### Surface energy, ionisation energy and minimum direct gap of films that contain strontium

GPAW calculations with LDA supplied the surface energy, ionisation energy and minimum direct gap of the 7 films that contain strontium tabulated below.

<table>
<tr><th>crystal</th><th>crystal structure</th><th>film</th><th>surface energy (J/m²)</th><th>ionisation energy (eV)</th><th>minimum direct gap (eV)</th></tr>
<tr><td>SrLiSb(010)</td><td>Pnma</td><td>7.1 Å</td><td>0.77</td><td>3.5</td><td>1.08</td></tr>
<tr><td>BaSrCuBrO2(11-20)</td><td>R3m</td><td>8.2 Å</td><td>0.64</td><td>3.3</td><td>1.55</td></tr>
<tr><td>SrS(001)</td><td>rock salt</td><td>17.7 Å</td><td>0.51</td><td>4.8</td><td>2.18</td></tr>
<tr><td>SrTiO3(100)</td><td>I4/mcm</td><td>10.9 Å</td><td>1.31</td><td>6.6</td><td>2.57</td></tr>
<tr><td>Sr2TiSnO6(100)</td><td>I4/m</td><td>5.5 Å</td><td>1.18</td><td>5.8</td><td>3.22</td></tr>
<tr><td>SrF2(110)</td><td>fluorite</td><td>6.0 Å</td><td>0.74</td><td>6.6</td><td>5.46</td></tr>
<tr><td>Sr2CaF6(11-20)</td><td>P-3m1</td><td>7.9 Å</td><td>0.69</td><td>6.9</td><td>5.79</td></tr>
</table>

In most cases, a crystal whose ionisation energy is higher also has a larger minimum direct gap. SrLiSb(010) runs against this tendency: its ionisation energy of 3.5 eV is higher than that of BaSrCuBrO2(11-20) (3.3 eV), yet its minimum direct gap, 1.08 eV, is smaller than the 1.55 eV of BaSrCuBrO2(11-20). The minimum direct gap ranges from 1.08 eV for SrLiSb(010) to 5.79 eV for Sr2CaF6(11-20).